For 13 crystals of the WC type, the density of states near the Fermi level, Fermi velocity, mean nearest-neighbour distance and lattice parameter c given below were obtained from PBEsol calculations performed in VASP.

| crystal | DOS within 0.2 eV of the Fermi level (states/eV per atom) | mean Fermi velocity (×10⁵ m/s) | mean nearest-neighbour distance (Å) | c (Å) |
|---|---|---|---|---|
| AlPt | 0.25 | 9.48 | 2.6047 | 3.9509 |
| LiAl | 0.28 | 9.32 | 2.8205 | 4.6008 |
| SnC | 0.46 | 8.06 | 2.4327 | 3.0214 |
| TaAl | 0.50 | 5.80 | 2.8464 | 4.5972 |
| InNi | 0.59 | 5.16 | 2.6364 | 3.9250 |
| AgMo | 0.73 | 6.00 | 2.7378 | 4.8871 |
| LiRh | 0.75 | 4.44 | 2.6251 | 4.3263 |
| NbAg | 0.80 | 5.52 | 2.8106 | 4.9693 |
| NbNi | 0.83 | 4.06 | 2.6616 | 4.2614 |
| MnFe | 1.16 | 3.49 | 2.3994 | 3.8822 |
| TiNi | 1.37 | 2.16 | 2.5657 | 4.0370 |
| TiTa | 1.44 | 3.29 | 2.8853 | 4.8176 |
| LuY | 1.77 | 2.85 | 3.4106 | 5.4731 |

In most cases, the mean nearest-neighbour distance is larger where the lattice parameter c is larger. Comparing AgMo with TaAl gives a counterexample. The lattice parameter c of AgMo (4.8871 Å) exceeds that of TaAl (4.5972 Å), while the mean nearest-neighbour distance of AgMo (2.7378 Å) is smaller than that of TaAl (2.8464 Å). The lattice parameter c of LuY, 5.4731 Å, is the largest lattice parameter c in the set. At the other end lies SnC, with 3.0214 Å.